### Minimum optical phonon frequency, Young's modulus, bulk modulus and longitudinal speed of sound of crystals that contain germanium

This table reports calculated minimum optical phonon frequency, Young's modulus, bulk modulus and longitudinal speed of sound for 9 crystals that contain germanium. The calculations used MACE-MPA-0 in MACE.

| crystal | structure | min. optical phonon at Γ (cm⁻¹) | Young's modulus (GPa) | bulk modulus (GPa) | longitudinal speed of sound (km/s) |
|---|---|---|---|---|---|
| NiPdGe | Pmn2_1 | 62.6 | 72.2 | 119.38 | 4.0 |
| TiTaGe2 | Pmm2 | 65.9 | 121.7 | 149.13 | 4.7 |
| HfSiGeN4 | Pm | 56.6 | 82.6 | 143.50 | 5.5 |
| TaCo6Ge6 | P6/mmm | −64.9 | 213.7 | 196.26 | 5.7 |
| ZnGeSnO4 | Pmma | −201.1 | 119.0 | 131.47 | 5.8 |
| HfGeO4 | F-43m | −57.0 | 48.2 | 92.97 | 5.8 |
| Ru5Si2Ge | P2/m | 77.5 | 273.6 | 275.59 | 6.5 |
| Ti2TaSi4Ge2 | C222 | 129.1 | 291.7 | 175.97 | 7.1 |
| Zr3GeO8 | P-43m | 120.0 | 219.0 | 230.16 | 7.6 |

Crystals with a higher Young's modulus tend to have a higher bulk modulus. Comparing Ti2TaSi4Ge2 with Zr3GeO8 gives a counterexample. The Young's modulus of Ti2TaSi4Ge2 (291.7 GPa) exceeds that of Zr3GeO8 (219.0 GPa), while the bulk modulus of Ti2TaSi4Ge2 (175.97 GPa) is lower than that of Zr3GeO8 (230.16 GPa). The bulk modulus of Ru5Si2Ge, 275.59 GPa, is the highest bulk modulus in the set. At the other end lies HfGeO4, with 92.97 GPa. The phonon frequencies in the table follow the usual convention: an imaginary frequency is reported as a negative number. A structure with such a frequency is not stable in this form.